Crystals of space group Cm: effective hole mass and density

I calculated the effective hole mass and density of 18 crystals of space group Cm with PBEsol, using VASP, and collected the results in the table below.

| crystal | hole mass (mₑ) | density (g/cm³) |
|---|---|---|
| NbVO5 | 2.059 | 4.10 |
| YAs3O8 | 2.006 | 5.57 |
| Mn2TeSe | 1.643 | 5.16 |
| Mn2MoSiO7 | 1.361 | 4.25 |
| ScAl2InN4 | 1.329 | 4.45 |
| Al5In3N8 | 0.607 | 5.03 |
| Y2Sc2AlN5 | 0.549 | 5.01 |
| Cu4I3Cl | 0.469 | 5.72 |
| Cd2PbTe2Se | 0.461 | 6.61 |
| Zn2SO | 0.431 | 4.90 |
| Ga2InBN4 | 0.427 | 6.16 |
| MgZn3Cd2O6 | 0.346 | 5.66 |
| MgZn2Cd2O5 | 0.327 | 5.70 |
| Al3Ga2InAsP5 | 0.295 | 3.64 |
| MgZnCd2Se4 | 0.278 | 4.98 |
| Al2Ga3P5 | 0.258 | 3.43 |
| Cd5Te3Se2 | 0.129 | 5.78 |
| Ge5Te2Se2S | 0.087 | 5.80 |

In this table NbVO5 reaches the largest effective hole mass, 2.059 mₑ, while Ge5Te2Se2S has the smallest effective hole mass, 0.087 mₑ. In this table I see no clear relation between the density and the effective hole mass. The mean effective hole mass comes to 0.308 mₑ over the 5 crystals that contain cadmium, and to 0.886 mₑ over all others. YAs3O8 and MgZn3Cd2O6 have nearly the same density (5.57 g/cm³ and 5.66 g/cm³), but clearly different effective hole mass: 2.006 mₑ against 0.346 mₑ.